Calculated mean nearest-neighbour distance and surface energy for films with (0001) faces

With CHGNet 0.3.0 in the chgnet package, we calculate the mean nearest-neighbour distance and surface energy of 9 films with (0001) faces and list them below.

```
crystal      crystal structure    film  mean nearest-neighbour distance (Å)  surface energy (J/m²)
SiO2(0001)              P3_221   9.2 Å                                1.597                  2.152
VSi2(0001)              P6_422  10.5 Å                                2.483                  0.831
Zn(0001)                   hcp  10.2 Å                                2.664                  0.252
TaGe2(0001)             P6_222   9.1 Å                                2.669                  0.745
Ir(0001)                   hcp  15.6 Å                                2.687                  1.703
Al(0001)              P6_3/mmc  11.6 Å                                2.838                  0.372
Sb(0001)                  R-3m  14.7 Å                                2.909                  0.180
Tl(0001)                   hcp   5.6 Å                                3.391                  0.171
Cs(0001)                   hcp   4.4 Å                                5.522                  0.011
```

The mean nearest-neighbour distance and the surface energy mostly move in opposite directions in this table. The tendency fails for Ir(0001) against Zn(0001): the mean nearest-neighbour distance of Ir(0001) is larger (2.687 Å versus 2.664 Å), and still its surface energy is higher (1.703 J/m² versus 0.252 J/m²).